### Calculated Fermi velocity and density of states near the Fermi level of crystals of space group P4mm

Here we give the Fermi velocity and density of states near the Fermi level of 9 crystals of space group P4mm. The values come from r2SCAN calculations in VASP. The structures used here come from an earlier relaxation with PBEsol. The mean atomic mass comes from the formula alone, not from the calculations.

```
crystal   mean Fermi velocity (×10⁵ m/s)  mean atomic mass (u)  DOS within 0.2 eV of the Fermi level (states/eV per atom)
ZnAlGe                            11.291                    55                                                       0.37
Al2CoAg                            5.306                    55                                                       0.34
NbAlCoRu                           3.076                    70                                                       0.67
CrFeNiCu                           2.749                    58                                                       0.81
NiPtSi2                            6.060                    77                                                       0.23
AlCoCu2                            4.513                    53                                                       0.49
TiAlCoNi                           2.745                    48                                                       0.89
Co2NiPt                            3.206                    93                                                       0.81
TiAlCu2                            3.919                    50                                                       0.58
```

The Fermi velocity and the density of states near the Fermi level tend to move in opposite ways. A higher Fermi velocity usually comes with a lower density of states near the Fermi level. Compare ZnAlGe and Al2CoAg: Fermi velocity 11.291 ×10⁵ m/s and 5.306 ×10⁵ m/s, density of states near the Fermi level 0.37 states/eV per atom and 0.34 states/eV per atom. Here the crystal with the higher Fermi velocity has the higher density of states near the Fermi level, against the trend.